Crystals that contain oxygen: volume per atom and formation energy

Listed below are 8 crystals that contain oxygen with their volume per atom and formation energy, each worked out in Quantum ESPRESSO with PBE.

| crystal | structure | volume per atom (Å³) | formation energy (eV/atom) |
|---|---|---|---|
| Zn2SiSnO6 | R3 | 10.610 | −1.76 |
| La2TiFeO6 | P4/mmm | 12.232 | −2.79 |
| CaHfTiPbO6 | I-4 | 12.818 | −2.81 |
| La2ScTiO6 | P4/mmm | 12.948 | −3.24 |
| Hf2TiPb3O9 | P4/mmm | 13.752 | −2.40 |
| ZrHf3O8 | Cm | 14.764 | −3.43 |
| SnSiO4 | P2 | 15.822 | −2.03 |
| Bi4AsBrO4 | C2/m | 20.128 | −0.85 |

Of all the crystals in the table, Bi4AsBrO4 has the highest formation energy at −0.85 eV/atom, while ZrHf3O8 has the lowest formation energy at −3.43 eV/atom. In this table, the formation energy and the volume per atom show no clear relation to each other. Taking the 4 crystals that contain titanium on their own, their formation energy averages −2.81 eV/atom. For the remaining crystals the mean is −2.02 eV/atom.